## Mean nearest-neighbour distance and density of crystals of space group I-4m2

We begin with a table of 11 crystals of space group I-4m2 and their mean nearest-neighbour distance and density. The values come from calculations with LDA, carried out in CP2K.

| crystal | mean nearest-neighbour distance (Å) | density (g/cm³) |
|---|---|---|
| GeSb2Te4 | 2.96 | 6.415 |
| In2BSb2As | 2.48 | 5.985 |
| Ga2InSb3 | 2.66 | 5.766 |
| Ge5Sn | 2.47 | 5.650 |
| In3SbP2 | 2.59 | 5.288 |
| SiGe4 | 2.40 | 4.962 |
| MgZn2O3 | 1.96 | 4.851 |
| ScAl2N3 | 1.92 | 3.437 |
| Al3SbP2 | 2.42 | 3.251 |
| Al3Ga2P5 | 2.35 | 3.132 |
| Al3P2N | 2.15 | 2.702 |

Crystals with a larger mean nearest-neighbour distance tend to have a higher density as well. Al3SbP2 and MgZn2O3 are one example that goes against this tendency. Al3SbP2 has the larger mean nearest-neighbour distance (2.42 Å against 1.96 Å), but its density is lower: 3.251 g/cm³ against 4.851 g/cm³. Among the crystals in the table, GeSb2Te4 has the highest density (6.415 g/cm³), and Al3P2N has the lowest density (2.702 g/cm³). Although SiGe4 and Al3SbP2 differ little in mean nearest-neighbour distance (2.40 Å against 2.42 Å), their densities are clearly apart: 4.962 g/cm³ against 3.251 g/cm³. The mean density is 3.131 g/cm³ for the 4 crystals that contain aluminium, and 5.560 g/cm³ for those that do not.